For 8 arsenic interstitials, the maximum shift of a host atom and density of states near the Fermi level were calculated with r2SCAN using the unnamed plane-wave code. The results are given in the table.

\begin{tabular}{lrrrr}
\hline
crystal & crystal structure & defect & max. shift of a host atom (Å) & DOS within 0.4 eV of the Fermi level (states/eV per atom) \\
\hline
In6Sb2As3P & P3m1 & As interstitial, cell of 37 atoms & 0.75 & 0.35 \\
CuAsS & Pnma & As interstitial, cell of 25 atoms & 0.78 & 0.13 \\
Ti4As3 & I-43d & As interstitial, cell of 29 atoms & 0.84 & 0.70 \\
ZrPdAs & P-62m & As interstitial, cell of 28 atoms & 1.24 & 0.44 \\
Ga6InSb5As2 & R3m & As interstitial, cell of 43 atoms & 1.54 & 0.10 \\
Nb8As3P5 & Cm & As interstitial, cell of 33 atoms & 1.93 & 0.38 \\
GaB6As & C2 & As interstitial, cell of 33 atoms & 1.95 & 0.13 \\
In7Sb2As5 & Immm & As interstitial, cell of 29 atoms & 2.35 & 0.34 \\
\hline
\end{tabular}

Within this table, the maximum shift of a host atom cannot be inferred from the density of states near the Fermi level. The two show no clear trend. The highest density of states near the Fermi level in the table is found for the As interstitial in Ti4As3, with 0.70 states/eV per atom. The lowest density of states near the Fermi level is that of the As interstitial in Ga6InSb5As2, with 0.10 states/eV per atom.